The band gap, ionisation energy and electron affinity shown here were calculated for 11 single layers with VASP at the HSE06 level. All structures were taken from an earlier relaxation with r2SCAN.

| crystal | band gap (eV) | ionisation energy (eV) | electron affinity (eV) |
|---|---|---|---|
| BN | 5.61 | 6.6 | 1.0 |
| PbO | 3.52 | 5.3 | 1.7 |
| MgI2 | 4.63 | 7.1 | 2.5 |
| GaIn3Te4 | 1.99 | 5.8 | 3.8 |
| BAs | 1.17 | 5.2 | 4.0 |
| ZrS3 | 2.07 | 6.6 | 4.5 |
| HfTeS | 0.59 | 5.3 | 4.7 |
| HfS2 | 2.17 | 7.0 | 4.8 |
| In2Ge2S5 | 1.14 | 6.2 | 5.0 |
| ZrHf2TiS8 | 1.66 | 6.8 | 5.2 |
| Zr2HfTiS8 | 1.66 | 6.9 | 5.2 |

Crystals with larger band gaps mostly have smaller electron affinities. Compare ZrHf2TiS8 and HfTeS. With 1.66 eV, the band gap of ZrHf2TiS8 is larger than the 0.59 eV of HfTeS, yet its electron affinity, 5.2 eV, is larger than 4.7 eV. HfS2 and BAs also run against the trend. The band gap of HfS2 is larger (2.17 eV against 1.17 eV), but the electron affinity of HfS2, 4.8 eV, is larger than the 4.0 eV found for BAs. A mean electron affinity of 4.9 eV holds for the 6 crystals that contain sulfur. The rest average 2.6 eV.